We calculate the formation energy and volume per atom of 8 crystals of space group Pm-3m. We use PET-OMAD-S and run the calculations in UPET. The table below shows the results. Mean atomic mass is a property of the formula. It is not an output of the calculations.

| crystal | formation energy (eV/atom) | mean atomic mass (u) | volume per atom (Å³) |
|---|---|---|---|
| Zr3HfCN3 | -1.741 | 63 | 11.898 |
| Sr3PbS4 | -1.804 | 75 | 26.407 |
| La4P3N | -1.216 | 83 | 25.034 |
| NaLi3Cl4 | -1.831 | 23 | 17.947 |
| SnPb3Te4 | -0.350 | 156 | 32.876 |
| In4As3N | 0.276 | 87 | 20.478 |
| Sn4As3P | -0.086 | 91 | 22.704 |
| Ti3NbH8 | -0.535 | 20 | 7.162 |

Crystals with a higher mean atomic mass mostly have a larger volume per atom as well. An exception is In4As3N against Sr3PbS4: In4As3N has the higher mean atomic mass of the two (87 u against 75 u), yet its volume per atom of 20.478 Å³ is smaller than that of Sr3PbS4 (26.407 Å³). At the top of the volume per atom scale stands SnPb3Te4, with 32.876 Å³. At the bottom stands Ti3NbH8, with 7.162 Å³.